Below are the band gaps of 8 crystals of space group R3m. The values come from GLLB-SC calculations done in GPAW 26.7.0, not from measurement. All structures were first relaxed with PBE and then used as they were. No calculation was needed for the mean atomic mass, which is given by the formula.

```
crystal	mean atomic mass (u)	band gap (eV)
KNO3	20	5.50
AlBiO3	57	5.01
MgCdS2	50	3.50
CaBi2O4	75	3.16
MgCdSe2	74	2.52
MgCdTe2	98	2.24
ZnCdSe2	84	1.40
SnPbTeS	121	0.65
```

Of all entries, KNO3 has the largest band gap (5.50 eV), while SnPbTeS has the smallest (0.65 eV). As a rule, the mean atomic mass tends to be lower where the band gap is larger. Against the tendency, the mean atomic mass of AlBiO3 is higher than that of MgCdS2 (57 u against 50 u), even though AlBiO3 has the larger band gap (5.01 eV against 3.50 eV).